Table of gap between filled and empty levels and maximum atomic spin moment for point defects in crystals that contain oxygen

Each row gives gap between filled and empty levels and maximum atomic spin moment for one of 13 point defects in crystals that contain oxygen. The numbers were calculated with HSE06, using the unnamed plane-wave code. The geometries come from an earlier relaxation with PBEsol.

```json
[
  {"crystal": "Ca3SiO5", "crystal structure": "R3m", "defect": "N-doped, cell of 27 atoms", "gap between filled and empty levels (eV)": 0.000, "max. spin moment of an atom (μB)": 0.55},
  {"crystal": "NbAlO4", "crystal structure": "Pnc2", "defect": "Si-doped, cell of 24 atoms", "gap between filled and empty levels (eV)": 0.000, "max. spin moment of an atom (μB)": 0.18},
  {"crystal": "LaAlO3", "crystal structure": "R-3c", "defect": "W-doped, cell of 40 atoms", "gap between filled and empty levels (eV)": 3.218, "max. spin moment of an atom (μB)": 1.71},
  {"crystal": "Na3VO4", "crystal structure": "I-42m", "defect": "Sn-doped, +2.4% biaxial strain in the (001) plane, cell of 32 atoms", "gap between filled and empty levels (eV)": 0.471, "max. spin moment of an atom (μB)": 0.23},
  {"crystal": "AlInCu2O4", "crystal structure": "C2/m", "defect": "H interstitial, −0.5% biaxial strain in the (001) plane, cell of 33 atoms", "gap between filled and empty levels (eV)": 1.428, "max. spin moment of an atom (μB)": 0.25},
  {"crystal": "TaSbO5", "crystal structure": "Pm", "defect": "N-doped, cell of 28 atoms", "gap between filled and empty levels (eV)": 2.953, "max. spin moment of an atom (μB)": 0.73},
  {"crystal": "Ti2AlCuO6", "crystal structure": "R3", "defect": "Li interstitial, cell of 41 atoms", "gap between filled and empty levels (eV)": 0.622, "max. spin moment of an atom (μB)": 0.51},
  {"crystal": "HfTiO4", "crystal structure": "I-4m2", "defect": "V-doped, cell of 30 atoms", "gap between filled and empty levels (eV)": 2.728, "max. spin moment of an atom (μB)": 0.78},
  {"crystal": "LuScSi2O7", "crystal structure": "C2", "defect": "Cl-doped, cell of 33 atoms", "gap between filled and empty levels (eV)": 1.432, "max. spin moment of an atom (μB)": 0.19},
  {"crystal": "NiO", "crystal structure": "R-3m", "defect": "Ca-doped, cell of 28 atoms", "gap between filled and empty levels (eV)": 4.514, "max. spin moment of an atom (μB)": 1.70},
  {"crystal": "La2O3", "crystal structure": "C2/m", "defect": "N-doped, −4.5% biaxial strain in the (11-20) plane, cell of 25 atoms", "gap between filled and empty levels (eV)": 2.112, "max. spin moment of an atom (μB)": 0.75},
  {"crystal": "GeO2", "crystal structure": "rutile", "defect": "25% Fe", "gap between filled and empty levels (eV)": 1.806, "max. spin moment of an atom (μB)": 1.76},
  {"crystal": "Ti2SnO6", "crystal structure": "C2", "defect": "Li interstitial, cell of 37 atoms", "gap between filled and empty levels (eV)": 1.246, "max. spin moment of an atom (μB)": 0.11}
]
```

A larger maximum atomic spin moment mostly goes with a larger gap between filled and empty levels here. An example against the trend: N-doped Ca3SiO5 has a maximum atomic spin moment of 0.55 μB, Cl-doped LuScSi2O7 one of 0.19 μB. The gap between filled and empty levels of N-doped Ca3SiO5 is 0.000 eV, which is smaller than 1.432 eV for Cl-doped LuScSi2O7.